We calculated the volume per atom and formation energy of 12 crystals that contain titanium with r2SCAN in VASP. The results are collected in the table below.

```json
[
  {"crystal": "Zr4Ti4CuAg3 (I4mm)", "volume per atom (Å³)": 18.72, "formation energy (eV/atom)": -0.05},
  {"crystal": "ZrTiTaAl5 (P4/mmm)", "volume per atom (Å³)": 16.73, "formation energy (eV/atom)": -0.40},
  {"crystal": "Zr2TiTa5Si4 (Cmm2)", "volume per atom (Å³)": 16.68, "formation energy (eV/atom)": -0.66},
  {"crystal": "Ti3Ta2Ru5 (P2/m)", "volume per atom (Å³)": 14.98, "formation energy (eV/atom)": -0.66},
  {"crystal": "TiTaSiC (R3m)", "volume per atom (Å³)": 13.53, "formation energy (eV/atom)": -0.61},
  {"crystal": "Sr2ZrTiO6 (P4/mmm)", "volume per atom (Å³)": 13.13, "formation energy (eV/atom)": -3.53},
  {"crystal": "Ti3GeC2 (P6_3/mmc)", "volume per atom (Å³)": 12.30, "formation energy (eV/atom)": -0.99},
  {"crystal": "Hf4TiC5 (Immm)", "volume per atom (Å³)": 12.03, "formation energy (eV/atom)": -1.12},
  {"crystal": "SrZrTi2O6 (P4/mmm)", "volume per atom (Å³)": 11.57, "formation energy (eV/atom)": -3.09},
  {"crystal": "TiInN2 (P4/nmm)", "volume per atom (Å³)": 11.24, "formation energy (eV/atom)": -0.80},
  {"crystal": "Ti2NbWO8 (Immm)", "volume per atom (Å³)": 11.00, "formation energy (eV/atom)": -2.87},
  {"crystal": "Ti2TaN3 (R32)", "volume per atom (Å³)": 10.12, "formation energy (eV/atom)": -1.50}
]
```

Zr4Ti4CuAg3 has the largest volume per atom, 18.72 Å³. Ti2TaN3 has the smallest, 10.12 Å³. The formation energy and the volume per atom tend to rise together: a higher formation energy usually goes with a larger volume per atom.

The tendency does not hold for TiInN2 and Sr2ZrTiO6. For TiInN2, the formation energy is -0.80 eV/atom and the volume per atom is 11.24 Å³. For Sr2ZrTiO6, they are -3.53 eV/atom and 13.13 Å³. So TiInN2 has the higher formation energy but the smaller volume per atom. Averaged over the 5 crystals that contain zirconium, the volume per atom is 15.37 Å³. Averaged over the rest, it is 12.17 Å³.